For 12 films that contain nitrogen we calculated the band gap, ionisation energy and surface energy with PBEsol, using GPAW 26.7.0, and the results are collected in the table below.

| crystal | crystal structure | film | band gap (eV) | ionisation energy (eV) | surface energy (J/m²) |
|---|---|---|---|---|---|
| Sc3In2N5(100) | C2/m | 9.3 Å | 0.1 | 3.7 | 2.94 |
| BN(10-10) | wurtzite | 11.0 Å | 3.8 | 6.5 | 2.30 |
| YN(110) | rock salt | 6.9 Å | 1.0 | 2.9 | 2.19 |
| Al3InN4(11-20) | P3m1 | 4.8 Å | 1.1 | 5.3 | 1.98 |
| InAlN2(110) | I-42d | 10.0 Å | 1.0 | 5.4 | 1.93 |
| TaNO(001) | C2/m | 12.8 Å | 1.6 | 6.1 | 1.28 |
| YSc2InN4(100) | I-4m2 | 11.6 Å | 1.0 | 3.8 | 1.08 |
| NaSnN(11-20) | P6_3mc | 10.0 Å | 0.7 | 3.5 | 0.88 |
| In5P3N2(100) | Imm2 | 5.8 Å | 0.6 | 5.1 | 0.81 |
| ScInPN(11-20) | R3m | 5.6 Å | 1.0 | 4.9 | 0.81 |
| In2PN(11-20) | P3m1 | 3.8 Å | 1.6 | 5.4 | 0.47 |
| In2AsN(11-20) | R3m | 7.7 Å | 0.3 | 4.8 | 0.39 |

There is a general tendency for the ionisation energy to be higher where the band gap is larger. YN(110) and In2AsN(11-20) go against this tendency: with a band gap of 1.0 eV, YN(110) exceeds In2AsN(11-20) (0.3 eV) in this respect, yet its ionisation energy, 2.9 eV, is lower than that of In2AsN(11-20), 4.8 eV. The band gap is largest for BN(10-10) (3.8 eV) and smallest for Sc3In2N5(100) (0.1 eV).